## Data set: densities of states near the Fermi level of crystals that contain sulfur

We calculate the densities of states near the Fermi level of 9 crystals that contain sulfur with SCAN, running GPAW 26.7.0, and collect the results in this table. The calculations start from structures already relaxed with PBE+D3(BJ). Unlike the other columns, the mean atomic mass follows from the formula rather than from the calculations.

\begin{tabular}{lrrr}
\hline
crystal & structure & DOS within 0.2 eV of the Fermi level (states/eV per atom) & mean atomic mass (u) \\
\hline
Ta2Se3S & Pm & 0.635 & 105 \\
TaSeS & P6\_3mc & 0.731 & 97 \\
SnTeS & R3m & 0.577 & 93 \\
NbTeS & P6\_3mc & 1.054 & 84 \\
TaS2 & R3m & 0.711 & 82 \\
TaS2 & CdI2 type & 0.456 & 82 \\
TaMoS4 & Pm & 0.402 & 68 \\
VSeS & P6\_3mc & 0.744 & 54 \\
NbS2 & R3m & 0.841 & 52 \\
\hline
\end{tabular}

The density of states near the Fermi level ranges from 0.402 states/eV per atom for TaMoS4 to 1.054 states/eV per atom for NbTeS. Across these crystals, the mean atomic mass and the density of states near the Fermi level do not relate in any obvious pattern.